For this numerical experiment the density, volume per atom and lattice parameter c of 7 crystals of space group C2 that contain platinum were calculated with EAM, using LAMMPS, and the results are collected in the following table. No calculation was needed for the mean atomic mass, which is obtained directly from the chemical formula.

| crystal | density (g/cm³) | volume per atom (Å³) | c (Å) | mean atomic mass (u) |
|---|---|---|---|---|
| CuPt | 16.8 | 12.81 | 4.533 | 129.31 |
| FeNi2Pd2Pt | 12.4 | 12.93 | 4.507 | 96.86 |
| Pd3Pt5Mo4 | 15.0 | 15.44 | 4.876 | 139.87 |
| Pd5Pt3Mo4 | 13.4 | 15.55 | 4.880 | 125.10 |
| AgAu2Pt3 | 19.3 | 15.62 | 4.875 | 181.17 |
| Pd7PtMo4 | 11.7 | 15.72 | 4.907 | 110.32 |
| Ag3Au2Pt | 15.6 | 16.21 | 4.958 | 152.10 |

Crystals with a larger lattice parameter c tend to have a larger volume per atom as well, although the trend is not strict. One pair that departs from this trend is CuPt and FeNi2Pd2Pt. Although the lattice parameter c of CuPt is larger (4.533 Å compared with 4.507 Å), its volume per atom of 12.81 Å³ is smaller than the 12.93 Å³ found for FeNi2Pd2Pt. The 3 crystals that contain molybdenum have a mean lattice parameter c of 4.888 Å, while the remaining crystals average 4.718 Å. The calculated lattice parameter c reaches its largest value for Ag3Au2Pt, namely 4.958 Å, and its smallest for FeNi2Pd2Pt, namely 4.507 Å.